# Calculated densities of states near the Fermi level of crystals that contain aluminium

Calculated densities of states near the Fermi level are given for 9 crystals that contain aluminium. The calculations used PBE+D3(BJ) and were run in VASP. Structures were taken from a prior relaxation with PBEsol. The mean atomic mass requires no calculation beyond the formula of each crystal.

```json
[
  {"crystal": "Li2AlGa2As (P3m1)", "mean atomic mass (u)": 42.54, "DOS within 0.2 eV of the Fermi level (states/eV per atom)": 0.20},
  {"crystal": "Al2Sn (P6_222)", "mean atomic mass (u)": 57.56, "DOS within 0.2 eV of the Fermi level (states/eV per atom)": 0.46},
  {"crystal": "CaAlAs (P3m1)", "mean atomic mass (u)": 47.33, "DOS within 0.2 eV of the Fermi level (states/eV per atom)": 0.10},
  {"crystal": "Ba3Al2Si2 (Immm)", "mean atomic mass (u)": 74.59, "DOS within 0.2 eV of the Fermi level (states/eV per atom)": 0.52},
  {"crystal": "Sr2Al5Ga3 (P2)", "mean atomic mass (u)": 51.93, "DOS within 0.2 eV of the Fermi level (states/eV per atom)": 0.24},
  {"crystal": "ZnAl4Cu (I422)", "mean atomic mass (u)": 39.48, "DOS within 0.2 eV of the Fermi level (states/eV per atom)": 0.28},
  {"crystal": "Al4PN3 (P3m1)", "mean atomic mass (u)": 22.62, "DOS within 0.2 eV of the Fermi level (states/eV per atom)": 0.06},
  {"crystal": "Al2Cu3 (C2/m)", "mean atomic mass (u)": 48.92, "DOS within 0.2 eV of the Fermi level (states/eV per atom)": 0.22},
  {"crystal": "Li5Al4 (P-3m1)", "mean atomic mass (u)": 15.85, "DOS within 0.2 eV of the Fermi level (states/eV per atom)": 0.15}
]
```

The density of states near the Fermi level and the mean atomic mass broadly rise together: a higher density of states near the Fermi level usually comes with a higher mean atomic mass. A counterexample is ZnAl4Cu against CaAlAs: its density of states near the Fermi level is higher (0.28 states/eV per atom against 0.10 states/eV per atom), but its mean atomic mass of 39.48 u is lower than the 47.33 u of CaAlAs.